Using CP2K with PBE, I calculated the density, formation energy and density of states near the Fermi level of 18 crystals that contain molybdenum, as listed below.

```
crystal,structure,density (g/cm³),formation energy (eV/atom),DOS within 0.2 eV of the Fermi level (states/eV per atom)
ZrMoS2,Pmm2,6.4,-0.97,0.59
TaMoCN,R3m,11.6,-0.53,0.34
NbMoS3,P2_1/m,5.4,-0.94,0.34
Ag2Pt2WMo3,Pmm2,14.1,0.14,0.57
WMoN,I4_1md,13.4,-0.23,0.63
RuMo,CsCl type,10.8,0.34,1.83
NbMoCN,Pm,8.3,-0.51,0.56
TaCo3Ru3Mo,Pm,11.8,-0.10,0.92
GaMo3,Pm-3n,9.6,-0.15,0.47
NiPd2MoGe2,P-4m2,9.3,-0.12,1.04
ZrVMo2,P2/m,8.4,0.07,1.16
NbRuMo2,Heusler,10.1,0.09,1.23
MoSiO4,Cmmm,5.4,-2.11,0.36
CuMo,R-3m,9.3,0.36,0.74
MoC,zinc blende,6.9,0.41,0.64
Nb2MoSi5Ge,Cm,6.2,-0.39,0.27
WMo2,CdI2 type,13.1,0.00,0.55
AgMo,CsCl type,10.1,0.97,1.39
```

In terms of formation energy, AgMo was at the top with 0.97 eV/atom and MoSiO4 at the bottom with -2.11 eV/atom. Crystals with a higher density of states near the Fermi level mostly had a higher formation energy as well. One exception was NiPd2MoGe2: its density of states near the Fermi level was higher than that of Ag2Pt2WMo3 (1.04 states/eV per atom against 0.57 states/eV per atom), yet its formation energy was lower (-0.12 eV/atom against 0.14 eV/atom).